Below are 10 films that contain arsenic with their electron affinity, band gap and surface energy. All values were calculated in PySCF at the PBE level.

```
crystal,crystal structure,film,electron affinity (eV),band gap (eV),surface energy (J/m²)
Al3AsP2(010),Imm2,11.8 Å,4.388,1.1,0.92
AlAs(110),zinc blende,18.2 Å,4.399,1.0,0.73
Al2AsP(11-20),P3m1,7.9 Å,3.773,1.8,0.71
AlIn2As3(100),I-4m2,6.4 Å,4.498,0.4,0.57
Al2SbAs(11-20),R3m,12.7 Å,4.235,0.7,0.56
AlGaSbAs(11-20),P3m1,4.2 Å,3.611,1.7,0.40
InAs(11-20),wurtzite,8.7 Å,3.964,1.0,0.38
In2SbAs(11-20),R3m,9.1 Å,3.966,0.7,0.35
AlIn2Sb2As(11-20),P3m1,4.5 Å,3.629,1.4,0.34
AlGaAsN(11-20),P3m1,7.2 Å,4.427,0.5,0.08
```

Range of electron affinity: from 3.611 eV for AlGaSbAs(11-20) up to 4.498 eV for AlIn2As3(100). There is a general tendency here for a larger band gap to go with a smaller electron affinity. Al3AsP2(010) goes against this: its band gap is larger than that of In2SbAs(11-20) (1.1 eV against 0.7 eV), yet its electron affinity of 4.388 eV is larger than the 3.966 eV of In2SbAs(11-20). A further case: band gap is 1.0 eV for AlAs(110) and 0.7 eV for Al2SbAs(11-20), so AlAs(110) has the larger band gap. Even so, the electron affinity of AlAs(110) (4.399 eV) is larger than that of Al2SbAs(11-20) (4.235 eV). Mean electron affinity: 3.860 eV for the 4 crystals that contain antimony, 4.242 eV for the rest.